Calculations with GPAW 26.7.0 at the PBEsol level furnish the density of states near the Fermi level and mean nearest-neighbour distance of the 16 sheets that contain selenium collected in the following table.

```
crystal     DOS within 0.2 eV of the Fermi level (states/eV per atom)  mean nearest-neighbour distance (Å)
Nb3Se2S4                                                        0.780                               2.4774
ZrNbTe2Se2                                                      0.531                               2.6727
TiMoTeSe3                                                       0.573                               2.5535
HfTaTe2Se2                                                      0.463                               2.6682
HfTiTeSe3                                                       0.258                               2.6010
PtSeS                                                           0.819                               2.4284
TaWTe2Se2                                                       0.387                               2.6265
Nb2PdSe6                                                        0.214                               2.5171
W2SnSe3S3                                                       0.516                               2.4796
VSnSe3S                                                         0.420                               2.4480
NbPtSe2S2                                                       0.505                               2.4531
Si3GeSe7S                                                       0.140                               2.4358
NbSnSe2S2                                                       0.471                               2.5219
MgGeSe3                                                         0.415                               2.5863
HfSnSe4                                                         0.194                               2.6745
HfNbTe2Se2                                                      0.511                               2.6697
```

The mean nearest-neighbour distance does not appear to follow the density of states near the Fermi level in any consistent way here. The mean nearest-neighbour distance ranges from 2.4284 Å for PtSeS to 2.6745 Å for HfSnSe4.